# Computed minimum direct gaps in crystals of space group Pnma

The table lists the minimum direct gaps of 9 crystals of space group Pnma, calculated with LDA in VASP. All structures used here had previously been relaxed with PBE. The mean atomic mass requires no calculation beyond the formula, so it is not a computed result.

```
crystal  minimum direct gap (eV)  mean atomic mass (u)
Ga2SiO5                      3.1                 30.94
GeF2                         3.9                 36.88
SnS                          1.0                 75.38
BiSeI                        1.5                138.28
CsAlBr4                      3.9                 79.92
Al2SiO5                      5.0                 20.26
CsAlH4                       4.7                 27.32
La2O3                        2.7                 65.16
HfSO5                        4.0                 41.51
```

Among these crystals, the minimum direct gap is largest for Al2SiO5 and smallest for SnS, at 5.0 eV and 1.0 eV respectively. As a rule, a larger minimum direct gap goes with a lower mean atomic mass, though the pattern is not strict.

CsAlBr4 and La2O3 go against this tendency. The minimum direct gap of CsAlBr4 is larger (3.9 eV against 2.7 eV), while its mean atomic mass is higher: 79.92 u against 65.16 u. A mean minimum direct gap of 4.5 eV is found for the 3 crystals that contain aluminium, against 2.7 eV for all other entries.